Computed minimum direct gaps, crystals of three elements

The data set covers 9 crystals of three elements. Their minimum direct gaps are computed values, from HSE06@PBE calculations run in GPAW. Structures were taken as relaxed with PBEsol prior to the calculations reported here. The column giving mean atomic mass is obtained from each formula and is not an outcome of the calculations.

| crystal | minimum direct gap (eV) | mean atomic mass (u) |
|---|---|---|
| AlGa7Sb8 (P-4m2) | 0.839 | 93.1 |
| Pb2OF5 (C2/m) | 2.541 | 65.7 |
| Cs2PdC2 (P-3m1) | 2.753 | 79.3 |
| Mg3Se2S (Cmc2_1) | 3.802 | 43.8 |
| AlGaO3 (Imma) | 3.813 | 28.9 |
| K4PbI6 (Pbam) | 3.878 | 102.3 |
| Ba2Zr7O16 (R-3) | 5.965 | 46.8 |
| Al2SiO5 (Pnma) | 7.165 | 20.3 |
| Mg3B2O6 (Pnnm) | 7.631 | 17.3 |

In most cases, the entries with a larger minimum direct gap are those with a lower mean atomic mass. One counter-example is K4PbI6, whose minimum direct gap of 3.878 eV is larger than the 2.541 eV of Pb2OF5. Even so, its mean atomic mass is higher, at 102.3 u compared with 65.7 u. Ba2Zr7O16 is a further exception: its minimum direct gap of 5.965 eV is larger than the 3.813 eV of AlGaO3, yet its mean atomic mass of 46.8 u is higher than that of AlGaO3 (28.9 u). For Mg3Se2S and K4PbI6, the minimum direct gap is much the same, 3.802 eV as against 3.878 eV. The mean atomic mass is not: 43.8 u for Mg3Se2S and 102.3 u for K4PbI6. Splitting the table, the 5 crystals that contain oxygen average 5.423 eV in minimum direct gap, and the remainder 2.818 eV. Across the set, minimum direct gap ranges from 0.839 eV for AlGa7Sb8 to 7.631 eV for Mg3B2O6.